Here we look at 20 point defects in crystals that contain cobalt. Their defect formation energy and maximum atomic spin moment were calculated in GPAW with PBE, and the table below shows the results.

```
crystal      crystal structure                                                                         defect  defect formation energy (eV)  max. spin moment of an atom (μB)
FeCoNi                    P3m1  Ni-on-Fe antisite, +1.5% biaxial strain in the (0001) plane, cell of 27 atoms                        -0.286                              2.60
CoNiCu4                   R-3m                                            Cu-on-Ni antisite, cell of 24 atoms                        -0.172                              1.62
AlCo                    P4/mmm          Co vacancy, −0.5% biaxial strain in the (001) plane, cell of 31 atoms                         0.008                              0.09
Fe2Co3Pt3                P-4m2              Fe-on-Co antisite (next to 4 Co, 4 Fe and 4 Pt), cell of 32 atoms                         0.012                              2.97
Fe3Co2Ni                  Cmmm                                            Fe-on-Co antisite, cell of 24 atoms                         0.058                              2.76
Al2Co                CdI2 type                                               H interstitial, cell of 28 atoms                         0.075                              0.62
BeCo                 CsCl type                                            Be-on-Co antisite, cell of 32 atoms                         0.677                              0.57
VCo2MoSi2                P-4m2                                             Co-on-V antisite, cell of 24 atoms                         0.749                              1.72
YGa5Co                  P4/mmm                             Co-on-Ga antisite (12-fold site), cell of 28 atoms                         0.763                              1.15
MnGaCo2                Heusler                                            Mn-on-Ga antisite, cell of 32 atoms                         0.786                              2.80
Al3Co2Ni                 P-3m1                                                   Ni vacancy, cell of 35 atoms                         1.223                              0.38
CoAs3                     Im-3                                              Co interstitial, cell of 33 atoms                         1.500                              0.50
Co2Ir                     Immm          Co vacancy, +4.5% biaxial strain in the (010) plane, cell of 23 atoms                         1.614                              1.58
Co3Sn2S2                  R-3m                                                    S vacancy, cell of 27 atoms                         2.279                              0.78
Al3FeCo4                 Im-3m                                                   Fe vacancy, cell of 31 atoms                         2.468                              2.62
Al3CoNi2                  Cmmm                           Al vacancy (next to 2 Co and 6 Ni), cell of 23 atoms                         2.601                              0.00
Co3O4                    Fd-3m                                               N interstitial, cell of 29 atoms                         3.790                              2.31
TaNbCo6                 P4/mmm                                                   Nb vacancy, cell of 31 atoms                         3.829                              1.15
CoSn2                   I4/mcm                                              Sn interstitial, cell of 25 atoms                         4.617                              0.99
Zr4Co4BiSb3              P-43m                                            Zr-on-Co antisite, cell of 24 atoms                         5.734                              1.00
```

The defect formation energy ranges from -0.286 eV for the Ni-on-Fe antisite in FeCoNi up to 5.734 eV for the Zr-on-Co antisite in Zr4Co4BiSb3. A plot of the defect formation energy against the maximum atomic spin moment would show the points scattered without a clear trend. With maximum atomic spin moments of 2.60 μB and 2.62 μB, the Ni-on-Fe antisite in FeCoNi and the Fe vacancy in Al3FeCo4 are practically alike in this respect, but their defect formation energies of -0.286 eV and 2.468 eV are clearly apart.